### Results for crystals of space group Cm that contain arsenic: transverse speed of sound and Poisson's ratio

The following table holds transverse speed of sound and Poisson's ratio of 14 crystals of space group Cm that contain arsenic, as computed with MACE-MPA-0 in MACE.

```
crystal	transverse speed of sound (km/s)	Poisson's ratio
Ga4Sb2AsP	2.4	0.2688
AlGa2Sb2As	2.4	0.2792
Ga4SbAsP2	2.6	0.2803
Al2Ga3InSb4As2	2.3	0.2834
Ga12BiSb4AsP6	2.3	0.2892
AlGa5AsP5	2.9	0.3008
B4SbAsP2	3.9	0.3054
Al8In2SbAs4P5	3.1	0.3078
GaIn5As5P	2.2	0.3089
Al4SbAsP2	3.2	0.3131
AlGaIn4As6	2.2	0.3166
AlIn2As2P	2.4	0.3182
Al2GaSb3As4P2	2.1	0.3247
Al3AsPN	3.4	0.3297
```

Among these crystals, B4SbAsP2 shows the highest transverse speed of sound (3.9 km/s), while Al2GaSb3As4P2 shows the lowest (2.1 km/s). For this set, knowing the transverse speed of sound tells us little about the Poisson's ratio. For the 9 entries that contain gallium, the mean transverse speed of sound comes to 2.4 km/s. The other entries give 3.2 km/s. Replacing one element by the next heavier member of its group lowers the transverse speed of sound each time: B4SbAsP2 3.9 km/s, Al4SbAsP2 3.2 km/s, Ga4SbAsP2 2.6 km/s.

Some of these crystals exist only on paper, and calculations like these do not show which of them can be made.